The table below lists volume per atom, elastic constant C13 and elastic constant C33 for 10 crystals of space group P4/mmm. All values were calculated with PBE in VASP.

```
crystal,volume per atom (Å³),C13 (GPa),C33 (GPa)
HfVCN,10.8,110.6,652
Sc2PN,15.3,56.2,263
Cd2TeS,25.0,34.8,99
Fe2PdPt,13.9,137.3,275
CaLiMg2,25.8,20.0,40
KNaAu2,26.9,14.2,43
TiTaCo2,13.5,154.6,308
Ca2ZnCdS4,21.3,35.1,121
Mg2CdPCl3,21.9,33.3,110
Y2PN,19.0,44.2,230
```

As a general tendency, the volume per atom is smaller in crystals whose elastic constant C33 is higher. Compare KNaAu2 and CaLiMg2: the elastic constant C33 is higher for KNaAu2 (43 GPa against 40 GPa), while the volume per atom of KNaAu2 is larger (26.9 Å³ against 25.8 Å³).